**Elastic constant C12, Poisson's ratio, volume per atom and elastic constant C44 for a set of crystals that contain chlorine**

Listed below are the elastic constant C12, Poisson's ratio, volume per atom and elastic constant C44 of 10 crystals that contain chlorine. None of the values is taken from experiment: each was calculated with GFN1-xTB, with tblite used for the runs.

| crystal | structure | C12 (GPa) | Poisson's ratio | volume per atom (Å³) | C44 (GPa) |
|---|---|---|---|---|---|
| Cu2ICl | R-3m | 59.6 | 0.35 | 20.520 | 25.0 |
| Cu4Br3Cl | Pm-3m | 49.6 | 0.35 | 19.091 | 18.6 |
| Ag2ICl | R-3m | 51.0 | 0.40 | 25.213 | 17.7 |
| CuCl | zinc blende | 54.8 | 0.40 | 20.885 | 18.2 |
| CuCl | wurtzite | 51.5 | 0.40 | 20.915 | 10.6 |
| Cu3AuCl4 | I4/mmm | 73.7 | 0.41 | 18.161 | 11.3 |
| AgCl | rock salt | 42.2 | 0.43 | 21.717 | 2.4 |
| LiAg3Cl4 | P-43m | 35.6 | 0.43 | 24.625 | 7.3 |
| Ag3AuCl4 | P-43m | 40.9 | 0.44 | 27.742 | 7.5 |
| Cu5Cl4F | I4/mmm | 57.4 | 0.45 | 16.916 | 1.9 |

The volume per atom ranges from 16.916 Å³ for Cu5Cl4F to 27.742 Å³ for Ag3AuCl4. The volume per atom and the elastic constant C12 are seen to move in opposite directions in most cases, so that crystals with a larger volume per atom tend to show a lower elastic constant C12. The trend does not hold for Ag2ICl and AgCl: although Ag2ICl has the larger volume per atom of the two (25.213 Å³ against 21.717 Å³), its elastic constant C12 of 51.0 GPa is higher than the 42.2 GPa of AgCl. Likewise, the tendency is not followed by CuCl (zinc blende) and Cu4Br3Cl. For CuCl (zinc blende), a volume per atom of 20.885 Å³ is found, against 19.091 Å³ for Cu4Br3Cl, while the elastic constant C12 of CuCl (zinc blende) (54.8 GPa) is higher than that of Cu4Br3Cl (49.6 GPa).